# Table of minimum direct gaps for crystals that contain mercury

In the table, 11 crystals that contain mercury are given with their minimum direct gaps, which were obtained from HSE06@PBE calculations in GPAW. Prior to these calculations, the structures were relaxed with LDA. The mean atomic mass column is obtained from the formula alone, not from the calculations.

```
crystal               minimum direct gap (eV)  mean atomic mass (u)
Mg3Cd4HgSe8 (Pm)                         1.78                 84.68
Zn5HgTe6 (P3m1)                          1.52                107.76
Mg3Cd4HgS8 (Pm)                          2.42                 61.23
Mg2HgSeS2 (Cm)                           2.66                 65.38
Ga4Hg11P4Cl16 (C2/m)                     3.15                 90.76
Mg4CdHgO6 (P2/m)                         2.94                 42.18
Hg4PbSe5 (Imm2)                          1.26                140.44
Mg3Cd4HgTe8 (Pm)                         1.74                109.00
ZnHgF4 (Cmmm)                            3.53                 56.99
Hg4ICl7 (Pm)                             1.63                 98.12
Cd2HgSeS2 (Cm)                           1.28                 94.75
```

For ZnHgF4, a minimum direct gap of 3.53 eV is calculated, which is the largest in the table. The smallest minimum direct gap is that of Hg4PbSe5, 1.26 eV. A tendency can be seen for the minimum direct gap to be smaller in crystals whose mean atomic mass is higher.

An exception is found for Ga4Hg11P4Cl16 and Mg3Cd4HgS8: the mean atomic mass of Ga4Hg11P4Cl16 is higher (90.76 u against 61.23 u), yet its minimum direct gap is larger (3.15 eV against 2.42 eV). Likewise, Mg3Cd4HgTe8 is found to have a higher mean atomic mass than Cd2HgSeS2 (109.00 u and 94.75 u, respectively), yet a minimum direct gap that is larger (1.74 eV and 1.28 eV). A steady fall in minimum direct gap is seen down the group: Mg3Cd4HgS8 2.42 eV, Mg3Cd4HgSe8 1.78 eV, Mg3Cd4HgTe8 1.74 eV.